Distance to the site's neighbours and change in volume per atom of point defects in crystals that contain germanium

This memo covers 10 point defects in crystals that contain germanium. Their distance to the site's neighbours and change in volume per atom come from r2SCAN+rVV10 calculations run in the unnamed code and are given in the table that follows.

```
crystal	crystal structure	defect	mean distance to neighbours (Å)	change in volume (%)
GeSb2Te2Se2	R3m	12.5% As	2.7601	-1.059
Ni3IrSi3Ge	Pm	8.33% Sb	2.6118	2.471
Si4GeSn	P3m1	P-doped, cell of 24 atoms	2.3872	-0.595
GeO2	P4_2/mnm	Pb-doped, cell of 24 atoms	2.0831	6.021
GeSn	wurtzite	25% P	2.5940	-0.901
Ni3PtSi2Ge2	Pm	16.7% Cu	2.6429	1.527
GeBi2Te4	R3m	Pb-doped, −1.5% biaxial strain in the (0001) plane, cell of 28 atoms	3.2086	-0.204
Ge3I5Br	P3m1	16.7% In	3.0931	0.928
GeSe	Pnma	12.5% Nb	2.5780	-3.454
Cr3Ge	Pm-3n	8.33% V	2.6480	0.879
```

The largest distance to the site's neighbours in the table belongs to Pb-doped GeBi2Te4, and the smallest distance to the site's neighbours belongs to Pb-doped GeO2. The change in volume per atom and the distance to the site's neighbours of these crystals do not follow each other in any clear way.